Calculated surface energy, density of states near the Fermi level, work function and mean nearest-neighbour distance of films with (010) faces that contain nitrogen

This table gives the surface energy, density of states near the Fermi level, work function and mean nearest-neighbour distance of 14 films with (010) faces that contain nitrogen. The values come from PBE calculations run in Quantum ESPRESSO 7.5.

```
crystal,crystal structure,film,surface energy (J/m²),DOS within 0.2 eV of the Fermi level (states/eV per atom),work function (eV),mean nearest-neighbour distance (Å)
Ta2NbCN2(010),Amm2,4.6 Å,3.19,1.021,4.38,2.007
Ti3MoN2(010),Imm2,4.2 Å,1.80,0.970,3.28,2.017
Hf2Ti2CN(010),Cmmm,11.4 Å,2.40,0.817,3.49,2.154
Zr2HfTiN2(010),Amm2,11.5 Å,2.19,0.805,3.37,2.174
ZrTiNb2N4(010),C2/m,4.7 Å,2.49,0.665,3.57,2.058
Zr2TiNbN4(010),C2/m,7.9 Å,2.48,0.537,3.06,2.098
ZrTi3N4(010),C2/m,6.1 Å,2.61,0.514,3.13,2.016
ZrTi2N3(010),Immm,8.8 Å,1.28,0.496,2.61,2.096
ZrTi5N6(010),C2/m,4.6 Å,2.83,0.495,3.36,2.082
Hf2TiCN2(010),Imm2,4.5 Å,1.59,0.492,2.60,2.162
Ca2WN2(010),C2/m,10.3 Å,0.77,0.463,3.06,2.121
Ta2WCN2(010),Amm2,13.8 Å,3.20,0.445,4.43,2.047
ZrTiNbN3(010),Imm2,6.6 Å,1.28,0.397,2.68,2.127
Zr3CN2(010),Immm,9.3 Å,1.41,0.243,2.52,2.218
```

As a rule, a larger work function comes with a higher surface energy. The trend is clear but not strict. Ca2WN2(010) and Hf2TiCN2(010) go against this tendency. Ca2WN2(010) has the larger work function of the two (3.06 eV against 2.60 eV). Yet its surface energy is lower (0.77 J/m² against 1.59 J/m²). The surface energy ranges from 0.77 J/m² for Ca2WN2(010) to 3.20 J/m² for Ta2WCN2(010).